# Results for crystals that contain iron: maximum atomic spin moment and density of states near the Fermi level

Here you find 13 crystals that contain iron. For each of them, the maximum atomic spin moment and density of states near the Fermi level were calculated with HSE06 in the unnamed plane-wave code, and the table shows the results. The structures used here come from an earlier relaxation with r2SCAN, not with the method of the present calculations.

| crystal | max. spin moment of an atom (μB) | DOS within 0.2 eV of the Fermi level (states/eV per atom) |
|---|---|---|
| FeSn (P6/mmm) | 2.93 | 0.3 |
| GaFe3 (Cu3Au type) | 2.92 | 0.4 |
| AlFe6SnC2 (Fm-3m) | 2.33 | 0.3 |
| SrYFe2O5 (P4/mmm) | 3.92 | 0.0 |
| Ba2FeBiO6 (Fm-3m) | 3.29 | 0.1 |
| Fe3Pt (Cu3Au type) | 3.28 | 0.7 |
| SrLaFe2O5 (P4/mmm) | 3.94 | 0.1 |
| Al3Fe4 (I4/mmm) | 2.94 | 0.3 |
| FeNiPt2 (P4/mmm) | 3.74 | 0.3 |
| FeCo3Ge (Cmcm) | 3.26 | 0.1 |
| SrLuFe2O5 (P4/mmm) | 3.91 | 0.0 |
| Ba2FePbO6 (Fm-3m) | 3.66 | 0.1 |
| FeCo4Ni4 (I4/mmm) | 3.33 | 0.2 |

If you compare the density of states near the Fermi level and the maximum atomic spin moment column, you will see that a higher density of states near the Fermi level mostly goes with a smaller maximum atomic spin moment. Not every pair fits. Take FeNiPt2 (density of states near the Fermi level 0.3 states/eV per atom, maximum atomic spin moment 3.74 μB) and FeCo3Ge (density of states near the Fermi level 0.1 states/eV per atom, maximum atomic spin moment 3.26 μB): FeNiPt2 has the higher density of states near the Fermi level, yet its maximum atomic spin moment is larger. The largest maximum atomic spin moment in the table belongs to SrLaFe2O5 and the smallest maximum atomic spin moment to AlFe6SnC2.